This table covers 6 crystals with the rock-salt structure that contain fluorine. Their mean nearest-neighbour distances were obtained from calculations with MACE-MPA-0 in MACE. Unlike the other columns, the mean atomic mass derives from the formula rather than from the calculations.

```
crystal  mean nearest-neighbour distance (Å)  mean atomic mass (u)
LiF                                   2.0500                  13.0
NaF                                   2.3705                  21.0
KF                                    2.7117                  29.0
CsF                                   3.0469                  76.0
RbF                                   2.8598                  52.2
TlF                                   2.8386                 111.7
```

On the whole, the mean atomic mass increases with the mean nearest-neighbour distance, though the trend admits exceptions. CsF has a larger mean nearest-neighbour distance than TlF (3.0469 Å against 2.8386 Å), yet its mean atomic mass is lower, at 76.0 u against 111.7 u. The mean nearest-neighbour distance hardly distinguishes RbF from TlF, at 2.8598 Å and 2.8386 Å, whereas the mean atomic mass differs clearly: 52.2 u against 111.7 u. Replacing one element by the heavier members of its group raises the mean nearest-neighbour distance at every step: LiF 2.0500 Å, NaF 2.3705 Å, KF 2.7117 Å, RbF 2.8598 Å, CsF 3.0469 Å. The mean nearest-neighbour distance ranges from 2.0500 Å for LiF to 3.0469 Å for CsF.